Calculations with MACE-MPA-0+D3(BJ), run in MACE, provide the density and mean nearest-neighbour distance of the 12 crystals that contain tin below.

\begin{tabular}{lrrr}
\hline
crystal & structure & density (g/cm³) & mean nearest-neighbour distance (Å) \\
\hline
Ba2SnPbO6 & P4/mmm & 7.572 & 2.265 \\
Sn5Se7S3 & Cm & 5.606 & 2.646 \\
SnF4 & I4/mmm & 4.632 & 1.970 \\
Sr2SnO4 & I4/mmm & 5.666 & 2.151 \\
SnS & Cmcm & 5.273 & 2.589 \\
GeSn3O8 & I-42m & 7.004 & 1.946 \\
PtSnS & P2\_13 & 9.888 & 2.514 \\
Rb2Sn2O3 & R-3m & 4.544 & 2.372 \\
BaZrHfSnO6 & Fmm2 & 6.957 & 2.171 \\
SnSe2 & R-3m & 5.918 & 2.722 \\
Zn2GeSn2O8 & C2/m & 5.877 & 1.961 \\
SnS2 & R-3m & 4.564 & 2.575 \\
\hline
\end{tabular}

Of all entries, PtSnS has the highest density (9.888 g/cm³) and Rb2Sn2O3 the lowest density (4.544 g/cm³). The density and the mean nearest-neighbour distance show no clear relation in this table.